Below are calculated values of surface energy and mean nearest-neighbour distance for 10 films with (100) faces that contain germanium. All calculations used MACE-MPA-0 in MACE.

| crystal | crystal structure | film | surface energy (J/m²) | mean nearest-neighbour distance (Å) |
|---|---|---|---|---|
| CaYAgGe(100) | C2/m | 5.5 Å | 0.57 | 2.88 |
| Ni2SiGe(100) | P2_1 | 9.1 Å | 0.72 | 2.37 |
| SrCu2Ge2(100) | I4/mmm | 8.4 Å | 0.88 | 2.60 |
| Pd2SiGe(100) | Pmn2_1 | 3.5 Å | 0.93 | 2.34 |
| CoNiSiGe(100) | P2_1 | 9.1 Å | 1.02 | 2.35 |
| Ru2SiGe(100) | P2_1 | 4.8 Å | 1.64 | 2.45 |
| ZrGe(100) | Pnma | 14.2 Å | 1.87 | 2.68 |
| NiPtGe(100) | Pmmn | 5.6 Å | 1.11 | 2.36 |
| CeFeCoGe2(100) | I-4m2 | 8.0 Å | 1.50 | 2.41 |
| Si3GeC2(100) | I-4m2 | 6.6 Å | 1.50 | 1.95 |

In this table, the mean nearest-neighbour distance and the surface energy show no clear relation.